Electron affinity, band gap and ionisation energy of films with (100) faces that contain arsenic

The values in the following table are electron affinity, band gap and ionisation energy for 16 films with (100) faces that contain arsenic, all computed with r2SCAN in VASP. All structures had first been relaxed using PBEsol.

```
crystal           crystal structure                     film  electron affinity (eV)  band gap (eV)  ionisation energy (eV)
Al4InAs2P3(100)                Imm2                    4.0 Å                     3.7           2.11                    5.78
Al2GaAs3(100)                 I-4m2                    4.0 Å                     3.7           2.08                    5.76
Al5As3P2(100)                  Imm2                    7.9 Å                     4.2           1.58                    5.82
In5As2P3(100)                 I-4m2                    8.4 Å                     3.9           1.42                    5.30
Al2GaAsP2(100)                 Imm2                   11.7 Å                     4.3           1.42                    5.73
Ga3In3SbAs5(100)                  –  12 Å, Sb at the surface                     3.8           1.33                    5.10
GaInAs2(100)                      –  12 Å, As at the surface                     3.9           1.30                    5.23
Ga2BSb2As(100)                 Imm2                    4.0 Å                     3.9           1.10                    4.98
Al5SbAs4(100)                 I-4m2                    8.2 Å                     4.2           1.01                    5.24
AlGa4As5(100)                   I-4                    9.0 Å                     4.0           1.01                    5.05
Al4GaAs5(100)                   I-4                   18.0 Å                     4.3           0.84                    5.17
In3SbAsP(100)                  Imm2                   10.9 Å                     4.0           0.82                    4.86
Ga3SbAs2(100)                 I-4m2                   10.3 Å                     4.1           0.78                    4.85
Al3As2P(100)                  I-4m2                    6.0 Å                     5.1           0.54                    5.66
In2BAsP2(100)                 I-4m2                    3.8 Å                     4.0           0.47                    4.47
In5SbAs4(100)                 I-4m2                    6.6 Å                     4.5           0.41                    4.88
```

Of all entries, Al4InAs2P3(100) shows the largest band gap (2.11 eV) and In5SbAs4(100) the smallest (0.41 eV). There is a tendency for band gap and ionisation energy to go up together, with some exceptions. Ga2BSb2As(100) and Al3As2P(100) go against this tendency. Ga2BSb2As(100) has the larger band gap (1.10 eV against 0.54 eV), yet its ionisation energy is lower (4.98 eV against 5.66 eV). The same kind of departure appears for Ga3In3SbAs5(100) and Al5SbAs4(100). Here Ga3In3SbAs5(100) reaches a larger band gap, 1.33 eV as opposed to 1.01 eV, and still its ionisation energy is lower, at 5.10 eV compared with 5.24 eV for Al5SbAs4(100).